### Results for crystals of space group P-43m that contain sulfur: formation energy, density and lattice parameter a

The table lists the formation energy, density and lattice parameter a of 12 crystals of space group P-43m that contain sulfur. All values come from calculations with r2SCAN in the unnamed plane-wave code.

```
crystal  formation energy (eV/atom)  density (g/cm³)  a (Å)
Hg3PbS4                      −0.260            6.894  6.089
HgPb3S4                      −0.360            5.939  6.429
Ag4SO                        −0.131            6.153  5.058
Cu4SO                        −0.320            5.282  4.563
Hg4Te3S                      −0.183            7.656  6.415
Zn3CdS4                      −0.938            4.333  5.511
Be4S3O                       −1.476            2.513  4.610
BeCu3S4                      −0.505            4.125  5.092
Be3CuS4                      −0.924            2.990  4.953
Y4Sb2S3                      −1.280            3.770  6.741
Cd4Te3S                      −0.605            5.510  6.387
Zn3BeS4                      −1.039            3.806  5.259
```

As a rule, the formation energy is higher where the density is higher, with some exceptions. Against the trend, the formation energy of Zn3BeS4 is lower than that of Be3CuS4, −1.039 eV/atom against −0.924 eV/atom, although its density is higher, 3.806 g/cm³ against 2.990 g/cm³.